Crystals that contain mercury, calculated elastic constant C44, Young's modulus and elastic constant C11

Calculated values of elastic constant C44, Young's modulus and elastic constant C11 are given below for 6 crystals that contain mercury. All calculations used PBEsol and were run in GPAW 26.7.0.

| crystal | structure | C44 (GPa) | Young's modulus (GPa) | C11 (GPa) |
|---|---|---|---|---|
| MgHg2S3 | P3m1 | 13.90 | 44.1 | 88 |
| HgS | wurtzite | 13.05 | 42.5 | 82 |
| ZnHgTeSe | R3m | 16.07 | 45.3 | 71 |
| LaTlHg2 | Heusler | 24.58 | 39.5 | 69 |
| CdHg2Te2Se | P3m1 | 12.02 | 37.6 | 67 |
| Cd3HgTe4 | P-43m | 20.44 | 39.0 | 54 |

The data suggest that the elastic constant C11 is generally higher for crystals with a higher Young's modulus. This does not hold for every pair. ZnHgTeSe has the higher Young's modulus (45.3 GPa against 44.1 GPa for MgHg2S3), yet its elastic constant C11 is lower: 71 GPa against 88 GPa.